For 6 crystals of the Cu3Au type that contain platinum, the net spin moments per atom have been calculated with r2SCAN, using VASP. The results are collected in the table below. Prior to these calculations, the crystal structures had been relaxed with PBEsol. The mean atomic mass is given by the composition and is therefore independent of the calculations reported here.

| crystal | mean atomic mass (u) | net moment per atom (μB) |
|---|---|---|
| NdPt3 | 182.37 | 0.7 |
| NiPt3 | 160.98 | 0.4 |
| FePt3 | 160.27 | 1.2 |
| MnPt3 | 160.04 | 1.1 |
| Co3Pt | 92.97 | 1.6 |
| Fe3Pt | 90.65 | 2.3 |

- In general, the larger the net spin moment per atom, the lower the mean atomic mass, with some exceptions.
- NdPt3 and NiPt3 form an exception: the larger net spin moment per atom belongs to NdPt3 (0.7 μB, compared with 0.4 μB), whereas its mean atomic mass (182.37 u) is higher than that of NiPt3 (160.98 u).
- The largest net spin moment per atom in the table belongs to Fe3Pt (2.3 μB), the smallest to NiPt3 (0.4 μB).